# Formation energy, density and volume per atom of crystals of space group Cmmm

Using Quantum ESPRESSO with PBEsol, the formation energy, density and volume per atom were calculated for 9 crystals of space group Cmmm. The table below shows what came out. The mean atomic mass is given for reference. It follows from the formula and is not something the calculations produce.

| crystal | formation energy (eV/atom) | density (g/cm³) | volume per atom (Å³) | mean atomic mass (u) |
|---|---|---|---|---|
| Cr2MoO9 | -1.52 | 3.6 | 13.3 | 28.66 |
| Al2Cu | -0.06 | 4.6 | 14.3 | 39.17 |
| Ba3LaSi8 | -0.45 | 4.6 | 23.4 | 64.63 |
| K3TaNb2O9 | -2.66 | 5.5 | 12.7 | 41.87 |
| Ge3SnSe4 | -0.28 | 6.0 | 22.6 | 81.56 |
| SrZr2PbO6 | -2.94 | 6.9 | 13.8 | 57.33 |
| HfTiN | -1.43 | 9.8 | 13.5 | 80.12 |
| AgMo | 0.47 | 10.7 | 15.7 | 101.91 |
| TaNb2N3 | -1.17 | 10.8 | 10.5 | 68.13 |

Of all the crystals in the table, TaNb2N3 has the highest density, at 10.8 g/cm³, and Cr2MoO9 has the lowest density, at 3.6 g/cm³. The density and the mean atomic mass tend to go together here. In most cases, a crystal whose density is higher also has a mean atomic mass that is higher, although there can be exceptions. One exception is given by TaNb2N3 and Ge3SnSe4, with values of density of 10.8 g/cm³ and 6.0 g/cm³ and values of mean atomic mass of 68.13 u and 81.56 u. Here the crystal with the higher density, TaNb2N3, has the lower mean atomic mass. Density is the mean atomic mass divided by the volume per atom. For Ge3SnSe4 the volume per atom is 22.6 Å³, while for TaNb2N3 it is 10.5 Å³. This difference in volume explains why Ge3SnSe4 is less dense than TaNb2N3, even with its heavier atoms.